# Calculated maximum shift of a host atom and defect formation energy for point defects in crystals that contain nitrogen

Here we have 10 point defects in crystals that contain nitrogen, and the table gives their maximum shift of a host atom and defect formation energy as we calculate them with PET-MAD-S 1.6 in UPET.

| crystal | crystal structure | defect | max. shift of a host atom (Å) | defect formation energy (eV) |
|---|---|---|---|---|
| WMoN2 | P-6m2 | W-on-Mo antisite, cell of 32 atoms | 0.0 | 0.54 |
| AlGaPN | Pmm2 | Ga-on-Al antisite, cell of 32 atoms | 0.0 | 1.08 |
| Sc2AlN3 | C2/m | H interstitial, cell of 37 atoms | 0.3 | 1.13 |
| HfTi2CN2 | Cm | C vacancy, −1.5% biaxial strain in the (11-20) plane, cell of 23 atoms | 0.1 | 1.69 |
| Hf2TiN3 | P-3m1 | Hf vacancy, cell of 23 atoms | 0.1 | 2.06 |
| TiMoN2 | P-3m1 | Mo-on-Ti antisite, cell of 36 atoms | 0.1 | 2.40 |
| Hf2TiCN2 | Imm2 | B interstitial, cell of 31 atoms | 0.5 | 3.91 |
| YSc2N3 | P2/m | N vacancy (site 3 of 4), cell of 23 atoms | 0.1 | 4.33 |
| YInN2 | P4/mmm | In interstitial, cell of 33 atoms | 0.7 | 6.36 |
| Zr2Hf2CN2 | R3m | Hf interstitial, cell of 29 atoms | 0.2 | 6.81 |

- Defect formation energy and maximum shift of a host atom tend to move together here: a higher defect formation energy usually comes with a larger maximum shift of a host atom.
- Compare the N vacancy in YSc2N3 with the H interstitial in Sc2AlN3. With 4.33 eV against 1.13 eV, the N vacancy in YSc2N3 has the higher defect formation energy, yet its maximum shift of a host atom of 0.1 Å comes out smaller than the 0.3 Å we find for the H interstitial in Sc2AlN3.
- Of all these crystals, the W-on-Mo antisite in WMoN2 shows the lowest defect formation energy at 0.54 eV, while the Hf interstitial in Zr2Hf2CN2 reaches 6.81 eV, the highest defect formation energy here.